This table holds the calculated band gap, mean nearest-neighbour distance, electron affinity and ionisation energy of 10 films with (001) faces that contain oxygen. The calculations were done in VASP 6.6.1 at the LDA level.

```
crystal,crystal structure,film,band gap (eV),mean nearest-neighbour distance (Å),electron affinity (eV),ionisation energy (eV)
MgO(001),rock salt,10.4 Å,3.8,2.075,1.7,5.509
HfO2(001),rutile,4.8 Å,2.5,1.972,2.5,4.981
TaNO(001),P2_1/c,5.1 Å,1.8,1.932,5.3,7.163
Ta2O5(001),C2/m,10.3 Å,2.0,1.901,4.6,6.574
AlGaO3(001),C2/m,11.0 Å,1.6,1.832,5.5,7.103
AgTcO4(001),I4_1/a,5.5 Å,1.0,1.813,6.0,7.029
MgSiO3(001),Pnma,4.7 Å,3.4,1.762,2.9,6.317
Si5Se2O8(001),–,"9 Å, Se at the surface",2.2,1.674,4.5,6.654
SiO2(001),P4_32_12,12.0 Å,3.7,1.593,4.5,8.157
BaCO3(001),Pnma,4.4 Å,3.7,1.551,1.1,4.811
```

If you sort the crystals by mean nearest-neighbour distance, the band gap does not rise or fall in any clear pattern.